## Arsenic vacancies in crystals that contain nitrogen: density of states near the Fermi level and defect formation energy

The 8 arsenic vacancies in crystals that contain nitrogen in the table are listed with their density of states near the Fermi level and defect formation energy. These were obtained from calculations with PBEsol in VASP.

```
crystal    crystal structure                                                                defect  DOS within 0.4 eV of the Fermi level (states/eV per atom)  defect formation energy (eV)
B2AsN                     Pm                            As vacancy (site 1 of 3), cell of 23 atoms                                                      0.209                          2.51
AlGa2AsN2               P3m1                                          As vacancy, cell of 23 atoms                                                      0.206                         -0.87
In2AsN                   R3m                                          As vacancy, cell of 51 atoms                                                      0.169                         -0.23
Ga2AsN                  P3m1                                          As vacancy, cell of 35 atoms                                                      0.139                          0.26
AlGaAsN                  R3m                                          As vacancy, cell of 27 atoms                                                      0.137                         -0.60
Al3InAsN3               P3m1  As vacancy, +3% biaxial strain in the (0001) plane, cell of 31 atoms                                                      0.134                          1.00
GaInAsN                 P3m1                                          As vacancy, cell of 35 atoms                                                      0.107                          1.79
B4AsN3                  Pmm2                                          As vacancy, cell of 31 atoms                                                      0.075                         -1.20
```

Sorting by the defect formation energy does not give any clear pattern in the density of states near the Fermi level. Defect energies are for neutral defects, with atoms exchanged with the pure elements.